Each row of the table is one of 11 crystals of the Cu3Au type that contain platinum. The columns give mean nearest-neighbour distance and minimum optical phonon frequency, calculated with SevenNet-0 and the program SevenNet 0.13.0.

<table>
<tr><th>crystal</th><th>mean nearest-neighbour distance (Å)</th><th>min. optical phonon at Γ (cm⁻¹)</th></tr>
<tr><td>AlPt3</td><td>2.77</td><td>67.0</td></tr>
<tr><td>Cu3Pt</td><td>2.63</td><td>113.1</td></tr>
<tr><td>NiPt3</td><td>2.74</td><td>81.8</td></tr>
<tr><td>GaPt3</td><td>2.79</td><td>52.0</td></tr>
<tr><td>CrPt3</td><td>2.77</td><td>69.6</td></tr>
<tr><td>Fe3Pt</td><td>2.64</td><td>78.2</td></tr>
<tr><td>Ni3Pt</td><td>2.58</td><td>126.5</td></tr>
<tr><td>Ag3Pt</td><td>2.90</td><td>103.5</td></tr>
<tr><td>ThPt3</td><td>3.00</td><td>53.7</td></tr>
<tr><td>FePt3</td><td>2.74</td><td>72.1</td></tr>
<tr><td>InPt3</td><td>2.87</td><td>64.9</td></tr>
</table>

Look at the column for the mean nearest-neighbour distance. Its largest entry, 3.00 Å, is that of ThPt3. Its smallest entry, 2.58 Å, is that of Ni3Pt. There is a general trend between the minimum optical phonon frequency and the mean nearest-neighbour distance. It is not strict, but a higher minimum optical phonon frequency mostly means a smaller mean nearest-neighbour distance.

An example against the trend is Ag3Pt compared with AlPt3. With 103.5 cm⁻¹ against 67.0 cm⁻¹, Ag3Pt has the higher minimum optical phonon frequency. Its mean nearest-neighbour distance, however, is larger: 2.90 Å against 2.77 Å. Take AlPt3 2.77 Å, GaPt3 2.79 Å, InPt3 2.87 Å. From one member to the next, a single element is replaced by the one below it in its group. Each step increases the mean nearest-neighbour distance.